Calculated values of work function, mean nearest-neighbour distance and surface energy for 15 films with (010) faces follow. Method: PBE. Program: VASP 6.6.1.

```
crystal         crystal structure    film  work function (eV)  mean nearest-neighbour distance (Å)  surface energy (J/m²)
ScTiN2(010)                  Pmmn   8.8 Å                2.65                                 2.10                   1.11
Sc4AlInN6(010)               Pmmn   4.7 Å                3.16                                 2.12                   2.78
Zr3TiN2(010)                 Amm2  11.5 Å                3.35                                 2.18                   2.14
Ti2SiGe(010)                 C2/m   3.7 Å                3.81                                 2.63                   1.60
HfTaSi(010)                  Amm2   5.3 Å                3.90                                 2.65                   2.11
InAlSb2(010)                   Cm   8.6 Å                4.26                                 2.82                   0.28
TiMoP2(010)                  Imm2   5.0 Å                4.42                                 2.40                   2.43
CuAuSn2(010)                 Imm2  10.7 Å                4.43                                 2.68                   0.89
TiNiSi(010)                  Pnma   5.5 Å                4.44                                 2.38                   2.51
GaNi2As(010)               Pmc2_1   5.8 Å                4.65                                 2.31                   1.25
NbW(010)                     Cmmm   6.8 Å                4.68                                 2.76                   2.76
TaW(010)                     Cmmm   9.2 Å                4.76                                 2.75                   2.70
Cu2GeSe3(010)                Imm2  17.8 Å                4.82                                 2.39                   0.23
CuAgO2(010)                  C2/m   4.2 Å                5.19                                 1.92                   1.43
PtOsO4(010)                  Cmmm   6.4 Å                6.60                                 1.99                   0.62
```

Range of the work function: from 2.65 eV for ScTiN2(010) to 6.60 eV for PtOsO4(010). Sorting by the surface energy gives no recognizable order in the work function.